## Debye temperature and longitudinal speed of sound, crystals that contain carbon

Entries: 16 crystals that contain carbon. For each, Debye temperature and longitudinal speed of sound as calculated with PET-MAD-S 1.6 (UPET 0.3.1).

```
crystal      structure  elastic Debye temperature (K)  longitudinal speed of sound (km/s)
LaRuC           P4/nmm                            319                                4.72
HfTa3C2           C2/m                            392                                5.09
Si7Ge2Sn3C2         Cm                            415                                5.88
TiTa2VC2            Pm                            461                                5.85
VWC2             P-6m2                            464                                6.33
TaNbC2           P-6m2                            481                                6.44
Zr3Hf3C4N2        P321                            534                                6.40
Zr2Hf2CN3         R-3m                            544                                6.35
Hf3Mo3C2N4        P3m1                            561                                6.56
VWSi2C4           P3m1                            599                                7.60
LaB2C2          P4/mbm                            617                                7.05
Zr3CN2           P-3m1                            656                                7.71
HfTi4CN4          Imm2                            713                                7.98
ZrVCN           P4/mmm                            723                                8.51
Si5GeSnC5           Cm                            750                                8.81
Nb2VCN2             C2                            781                                8.54
```

- Range of longitudinal speed of sound: from 4.72 km/s for LaRuC to 8.81 km/s for Si5GeSnC5.
- Where the Debye temperature is higher, the longitudinal speed of sound is mostly higher too.
- Counterexample: Debye temperature of Zr2Hf2CN3 is higher than that of TaNbC2 (544 K, 481 K), yet the longitudinal speed of sound of Zr2Hf2CN3 is lower (6.35 km/s, 6.44 km/s).
- Mean longitudinal speed of sound: 5.79 km/s for the 3 crystals that contain tantalum, 7.11 km/s for the others.